### Computed net spin moment per atom and maximum atomic orbital moment of selected crystals that contain manganese

Values of net spin moment per atom and maximum atomic orbital moment were computed with PBEsol+SOC in VASP for 10 crystals that contain manganese. They are listed below. The geometries were taken from earlier relaxations with r2SCAN. Values of the mean atomic mass follow from the composition and were not obtained from the calculations.

```
crystal,structure,net moment per atom (μB),mean atomic mass (u),max. orbital moment of an atom (μB)
MnB2,P6/mmm,0.000,26,0.003
Mn2AlAgO4,I-42m,1.249,39,0.007
Mn2AlCo,F-43m,1.767,49,0.059
MnRhSb,half-Heusler,1.119,93,0.029
Mn3Cd2Re3Ge4,Cmmm,0.737,103,0.102
MnRu,Imma,1.636,78,0.033
MnIr,P4/mmm,0.001,124,0.084
MnAlCo2,P4/mmm,1.015,50,0.021
Mn2CdSe2S,Imm2,1.666,69,0.008
MnBeSe2,P-4m2,1.250,55,0.008
```

Mn2AlCo has the largest net spin moment per atom (1.767 μB) and MnB2 the smallest (0.000 μB). Comparing the net spin moment per atom with the mean atomic mass for these crystals gives no clear relation.